For this exercise we calculated the maximum zone-centre phonon frequency without LO shift and lattice parameter a of 10 crystals of space group P3m1 that contain phosphorus with PET-OMAD-S+D3(BJ), using UPET, and collected the results in the table.

```
crystal    max. phonon at Γ, no LO shift (cm⁻¹)  a (Å)
In2AsP                                      310   4.18
Ga6As5P                                     361   3.92
AlGaIn4P6                                   439   4.01
AlGaPN                                      544   3.42
GaInSbP                                     337   4.17
Ga2AsP                                      353   3.87
Al2GaP2N                                    687   3.60
Al2AsP                                      425   3.90
ScGaP2                                      398   3.91
Al5InP6                                     478   3.88
```

Crystals with a higher maximum zone-centre phonon frequency without LO shift mostly have a smaller lattice parameter a, although this is a tendency rather than a strict rule. The tendency does not hold for AlGaIn4P6 and Ga2AsP. The maximum zone-centre phonon frequency without LO shift of AlGaIn4P6 is higher, 439 cm⁻¹ against 353 cm⁻¹, but its lattice parameter a, 4.01 Å, is larger than that of Ga2AsP, 3.87 Å.

The 4 crystals that contain indium have a mean lattice parameter a of 4.06 Å, the others one of 3.77 Å. No crystal in the table exceeds In2AsP in lattice parameter a (4.18 Å), and none falls below AlGaPN (3.42 Å).